# Table of lattice parameter c and effective electron mass for crystals of space group I-4 that contain selenium

For 10 crystals of space group I-4 that contain selenium, the lattice parameter c and effective electron mass were calculated with LDA, using GPAW. The results are given in the table below.

```
crystal       c (Å)  electron mass (mₑ)
YInAg2Se4   12.2932                0.18
AlInCdSe4   11.2078                0.13
ZnGaInSe4   11.2029                0.10
LiGa2AgSe4  10.8800                0.13
LiAl2AgSe4  10.8075                0.18
ZnGa2Se4    10.7730                0.12
Ga2HgSe4    10.7414                0.10
Ga2CdSe4    10.7329                0.12
GaCu2BSe4   10.3815                0.11
BPSe4        8.4460                0.74
```

Among these crystals, the lattice parameter c of YInAg2Se4 is the largest, at 12.2932 Å. That of BPSe4 is the smallest, at 8.4460 Å. Knowing the lattice parameter c of a crystal in this table gives no clear indication of its effective electron mass.